# Films with (0001) faces that contain titanium: surface energy and mean nearest-neighbour distance

We ran MACE-MPA-0 in MACE 0.3.16 on 7 films with (0001) faces that contain titanium. What came out is the surface energy and mean nearest-neighbour distance you see in the table.

| crystal | crystal structure | film | surface energy (J/m²) | mean nearest-neighbour distance (Å) |
|---|---|---|---|---|
| TiZnO3(0001) | R-3 | 18.4 Å | 0.638 | 1.91 |
| TiNiO3(0001) | R-3 | 13.8 Å | 1.879 | 1.88 |
| TiOF(0001) | R-3m | 17.3 Å | -0.134 | 2.09 |
| Ti(0001) | hcp | 11.6 Å | 1.871 | 2.81 |
| TiNi3(0001) | P6_3/mmc | 14.6 Å | 1.944 | 2.50 |
| Ti2O3(0001) | R-3c | 6.9 Å | 1.181 | 1.92 |
| Ti3Al(0001) | P6_3/mmc | 9.2 Å | 1.736 | 2.76 |

For the mean nearest-neighbour distance, the two ends are Ti(0001) at 2.81 Å and TiNiO3(0001) at 1.88 Å. What about the surface energy and the mean nearest-neighbour distance? In this table I don't see a clear link between them. TiNiO3(0001) and Ti(0001) have nearly equal surface energies, 1.879 J/m² and 1.871 J/m². Their mean nearest-neighbour distances differ clearly, 1.88 Å and 2.81 Å.